Distance to the site's neighbours, change in volume per atom and maximum gap near the Fermi level across a set of point defects in crystals that contain oxygen

Calculated with PBEsol in Quantum ESPRESSO 7.5, the distance to the site's neighbours, change in volume per atom and maximum gap near the Fermi level of 9 point defects in crystals that contain oxygen are collected in the table below.

| crystal | crystal structure | defect | mean distance to neighbours (Å) | change in volume (%) | max. gap near the Fermi level (eV) |
|---|---|---|---|---|---|
| Si3GeO8 | C2/m | 12.5% N | 1.8315 | 1.762 | 2.74 |
| MgZn3O4 | I-42m | Ni-doped, cell of 32 atoms | 1.9462 | −0.177 | 0.38 |
| LaTaSi2O8 | I-4m2 | 16.7% Sb | 1.9552 | 4.266 | 0.59 |
| NaAgH2O2 | P2_12_12 | Zn-doped, cell of 36 atoms | 1.9782 | −3.732 | 0.65 |
| Li3MnO2F2 | Cmmm | Pt-doped, cell of 32 atoms | 1.9968 | 3.830 | 0.43 |
| LiH2BrO | Cmcm | Se-doped, cell of 40 atoms | 2.2759 | −0.043 | 3.42 |
| Mg2SiO4 | P-3m1 | 25% Na | 2.2792 | 4.467 | 4.71 |
| ScZnInO4 | R3m | Cl-doped, cell of 28 atoms | 2.4411 | 4.786 | 1.81 |
| ZrO2 | P4_2/nmc | 12.5% P | 2.6774 | 13.180 | 1.41 |

Crystals with a larger distance to the site's neighbours mostly have a larger change in volume per atom as well. Compare Zn-doped NaAgH2O2 and Si3GeO8 with 12.5% N. Although the distance to the site's neighbours of Zn-doped NaAgH2O2 is larger (1.9782 Å against 1.8315 Å), its change in volume per atom (−3.732 %) is smaller than the 1.762 % of Si3GeO8 with 12.5% N. Also at odds with the tendency are Se-doped LiH2BrO and LaTaSi2O8 with 16.7% Sb. With 2.2759 Å against 1.9552 Å, Se-doped LiH2BrO has the larger distance to the site's neighbours, while its change in volume per atom is smaller (−0.043 % compared with 4.266 % for LaTaSi2O8 with 16.7% Sb).